### Densities of states near the Fermi level of crystals of space group C2/m

For 12 crystals of space group C2/m, densities of states near the Fermi level were calculated with TPSS using VASP. The results are listed below. Structural relaxation was done separately, with r2SCAN, before these runs. The mean atomic mass needs no calculation. It is fixed by the formula.

```
crystal	mean atomic mass (u)	DOS within 0.2 eV of the Fermi level (states/eV per atom)
Hf4CdPt	170	0.605
MgHf4Pt	156	0.653
Pt2W3Si4	117	0.493
Ta2Nb3As5	102	0.600
Pd2W3Si4	97	0.594
NaSb2	89	0.092
Cu5Pt	85	0.316
Ti2W3Si4	84	0.538
WP2	82	0.296
HfW2Si6	79	0.218
ZrNb3N4	53	0.313
Zr2CN	52	0.257
```

The table shows a tendency for density of states near the Fermi level to be higher where mean atomic mass is higher. An exception: NaSb2 has a mean atomic mass of 89 u against 53 u for ZrNb3N4, so the higher value, but a density of states near the Fermi level of 0.092 states/eV per atom against 0.313 states/eV per atom, which is lower. Pt2W3Si4 and Pd2W3Si4 also break the tendency. Pt2W3Si4 has the higher mean atomic mass of the two, 117 u against 97 u, but its density of states near the Fermi level of 0.493 states/eV per atom is lower than the 0.594 states/eV per atom of Pd2W3Si4. Of all entries, MgHf4Pt shows the highest density of states near the Fermi level and NaSb2 the lowest: 0.653 states/eV per atom against 0.092 states/eV per atom.